Crystals that contain sulfur: minimum direct gaps

This entry collects the minimum direct gaps of 13 crystals that contain sulfur. The values are results of LDA calculations performed with Elk 10.4.9. Structural relaxation preceded these calculations and was carried out with r2SCAN+rVV10. The mean atomic mass is not a result of the calculations. It follows directly from the chemical formula.

| crystal | minimum direct gap (eV) | mean atomic mass (u) |
|---|---|---|
| Pb2SeS (P4/nmm) | 0.2 | 131 |
| PbS (Cmcm) | 1.0 | 120 |
| PbS (rock salt) | 0.3 | 120 |
| W2Mo2Se7S (P3m1) | 0.7 | 95 |
| WS2 (P6_3/mmc) | 1.8 | 83 |
| HfS2 (CdI2 type) | 1.7 | 81 |
| SnS (Cmcm) | 0.6 | 75 |
| InS (R-3m) | 0.5 | 73 |
| SnS2 (CdI2 type) | 1.7 | 61 |
| ZnS (Cmcm) | 2.0 | 49 |
| SiS2 (CdI2 type) | 1.8 | 31 |
| MgS (Cmcm) | 2.9 | 28 |
| CS2 (rutile) | 2.7 | 25 |

As a rule, the mean atomic mass and the minimum direct gap move in opposite directions in this table, although individual crystals may depart from this. Compare PbS (Cmcm) and InS: the mean atomic mass is higher for PbS (Cmcm) (120 u against 73 u), whereas the minimum direct gap of PbS (Cmcm) is larger (1.0 eV against 0.5 eV). This does not follow the tendency. An additional case of this kind is given by WS2 and SnS, for which the higher mean atomic mass belongs to WS2 (83 u, compared with 75 u for SnS), whereas the minimum direct gap of WS2 is larger (1.8 eV, compared with 0.6 eV).